### Band gaps of crystals that contain phosphorus

What follows are calculated band gaps for 9 crystals that contain phosphorus. I did the calculations in GPAW at the PBE+D3(BJ) level. All structures had been relaxed with PBEsol first, and I used them as they were. The mean atomic mass I list is simply worked out from the formula of each crystal.

\begin{tabular}{lrrr}
\hline
crystal & structure & mean atomic mass (u) & band gap (eV) \\
\hline
Ga2InP3 & I-4m2 & 57.9 & 1.3 \\
AlGa2As2P & P3m1 & 57.9 & 1.1 \\
In4SbAs2P & Pmm2 & 95.2 & 0.0 \\
GaB4P5 & Cm & 26.8 & 0.6 \\
CdSnBiP & R3m & 117.8 & 0.0 \\
Cd3BiP & Cmme & 115.4 & 0.0 \\
Al3GaP4 & Cm & 34.3 & 1.7 \\
In4AsP3 & P-43m & 78.4 & 0.4 \\
Ga2In2AsP3 & Pmm2 & 67.1 & 0.6 \\
\hline
\end{tabular}

I see a general trend: a higher mean atomic mass usually comes with a smaller band gap. Compare Ga2InP3 with GaB4P5. The mean atomic mass of Ga2InP3 is 57.9 u, that of GaB4P5 26.8 u, but the band gap of Ga2InP3, 1.3 eV, is larger than that of GaB4P5, 0.6 eV.